**Effective electron mass, mean nearest-neighbour distance and density of crystals of space group P6_3mc**

Using Quantum ESPRESSO with PBEsol, we computed the effective electron mass, mean nearest-neighbour distance and density of 12 crystals of space group P6_3mc. The table summarizes the results. Unlike the other columns, the mean atomic mass follows directly from the formula.

```
crystal   electron mass (mₑ)  mean nearest-neighbour distance (Å)  density (g/cm³)  mean atomic mass (u)
CdS                     0.11                               2.5258            4.832                  72.2
AlGa2As3                0.05                               2.4502            4.763                  65.2
CdZnS2                  0.14                               2.3714            4.591                  60.5
AlGa2P3                 0.33                               2.3572            3.547                  43.2
LiAlPF                  0.14                               2.0768            2.618                  21.0
GeC                     0.35                               1.9738            5.922                  42.3
ZrSi2C3                 0.48                               1.9370            4.183                  30.6
HfSi2C3                 0.66                               1.9321            6.230                  45.1
TiSi2C3                 0.90                               1.9106            3.475                  23.3
HfGeO4                  0.72                               1.7713            3.444                  52.5
TiSiO4                  2.75                               1.6542            1.883                  23.3
CuCSN                   0.77                               1.4687            3.052                  30.4
```

Of all entries, TiSiO4 has the largest effective electron mass, at 2.75 mₑ, and AlGa2As3 the smallest, at 0.05 mₑ. Broadly, a larger mean nearest-neighbour distance goes with a smaller effective electron mass in this set. CdS runs against this trend: its mean nearest-neighbour distance is larger than that of AlGa2As3 (2.5258 Å against 2.4502 Å), yet its effective electron mass, at 0.11 mₑ, is larger than the 0.05 mₑ of AlGa2As3. For the 4 crystals that contain silicon, the mean effective electron mass is 1.20 mₑ, compared with 0.33 mₑ for all other entries. Down the group, the effective electron mass does not change in one direction: TiSi2C3 0.90 mₑ, ZrSi2C3 0.48 mₑ, HfSi2C3 0.66 mₑ.